## Results on change in volume per atom and density of states near the Fermi level for point defects in crystals that contain indium

This report covers 18 point defects in crystals that contain indium. Their change in volume per atom and density of states near the Fermi level were obtained from PBEsol calculations carried out in the unnamed plane-wave code and are given in the following table.

```
crystal,crystal structure,defect,change in volume (%),DOS within 0.4 eV of the Fermi level (states/eV per atom)
InHg,R-3m,"12.5% Si, +2.4% biaxial strain in the (0001) plane",-3.1,0.418
In2FeS4,spinel,"N-doped, cell of 28 atoms",-2.9,0.369
In5As3N2,R3m,"Fe-doped, cell of 30 atoms",-2.1,0.244
BaIn9Ir2,P6/mmm,"Co-doped, cell of 24 atoms",-1.4,0.285
Hf2InN,P6_3/mmc,"W-doped, cell of 32 atoms",-1.2,0.361
In2Pt,antifluorite,6.25% Ga,-1.1,0.415
InSb,Cmcm,"S-doped, cell of 24 atoms",-0.9,0.367
ScInCu,P6_3/mmc,"Nb-doped, cell of 36 atoms",-0.9,0.649
In3Sb2P,P3m1,5.56% Ge,-0.9,0.099
InTe,rock salt,"Al-doped, cell of 32 atoms",-0.9,0.429
In4Ag3,Amm2,6.25% Cd,-0.6,0.330
Ti3In3Ir2,P-62m,"Mo-doped, cell of 24 atoms",-0.3,0.546
In4BSb3As2,R3m,"Sn-doped, cell of 30 atoms",0.6,0.151
In4Te3,R-3m,16.7% Cl,1.1,0.357
In2Ag,I4/mcm,"Cd-doped, cell of 24 atoms",1.4,0.382
InAuPd2Sn,P3m1,"Cd-doped, cell of 30 atoms",1.6,0.369
In3Au2Sn,R-3m,25% Cd,3.1,0.359
Sc3InO,Pm-3m,"S-doped, cell of 35 atoms",3.5,0.691
```

Of the crystals in the table, S-doped Sc3InO has the highest density of states near the Fermi level, at 0.691 states/eV per atom, and In3Sb2P with 5.56% Ge the lowest, at 0.099 states/eV per atom. No clear relation between change in volume per atom and density of states near the Fermi level is apparent in this table. Averaged over the 3 crystals that contain antimony, the density of states near the Fermi level is 0.206 states/eV per atom. For the remaining crystals the mean is 0.414 states/eV per atom.